For 14 crystals that contain phosphorus, the mean nearest-neighbour distance and formation energy were calculated with PBEsol using Quantum ESPRESSO 7.5, and the results are collected in the table below. The mean atomic mass is not a result of the calculations. It follows directly from the chemical formula.

```
crystal      structure  mean atomic mass (u)  mean nearest-neighbour distance (Å)  formation energy (eV/atom)
NbAgP2            R-3m                    66                               2.5890                      -0.204
AlInPBr             Pm                    63                               2.5076                      -0.270
Hg3P2         P4_2/nmc                   133                               2.5012                       0.203
Al3Sb2P         Cmc2_1                    59                               2.4692                      -0.252
Ga7Sb2As2P3        R3m                    70                               2.4297                      -0.245
In8P7N            P3m1                    72                               2.4174                      -0.141
AlGa2SbP2         P3m1                    58                               2.4014                      -0.285
CrP          rock salt                    41                               2.3799                      -0.203
ZrCu2P2          P-3m1                    56                               2.3491                      -0.731
Si3Ge3P8           P-6                    39                               2.2763                       0.166
Ga4PN3           P-43m                    44                               2.0321                      -0.364
GaB3P2N2          Amm2                    24                               1.7681                      -0.106
LaPO4         I4_1/amd                    39                               1.7001                      -3.091
LiMnPO4            I-4                    22                               1.6856                      -2.142
```

At the top of the range for mean nearest-neighbour distance is NbAgP2, with 2.5890 Å. At the bottom is LiMnPO4, with 1.6856 Å. There is a general tendency for the mean atomic mass to rise with the mean nearest-neighbour distance: a larger mean nearest-neighbour distance mostly goes with a higher mean atomic mass. AlInPBr and In8P7N go against this tendency. The mean nearest-neighbour distance is larger for AlInPBr (2.5076 Å) than for In8P7N (2.4174 Å), whereas the mean atomic mass of AlInPBr, 63 u, is lower than that of In8P7N, 72 u. A further exception is NbAgP2 compared with Hg3P2: NbAgP2 has the larger mean nearest-neighbour distance (2.5890 Å against 2.5012 Å), yet its mean atomic mass is lower (66 u against 133 u). With a mean nearest-neighbour distance of 2.5012 Å, Hg3P2 is very close to Al3Sb2P (2.4692 Å), but the mean atomic mass differs markedly between the two (133 u against 59 u).

Calculations of this kind do not tell us whether all of these crystals can actually be made, and some of them exist only on paper.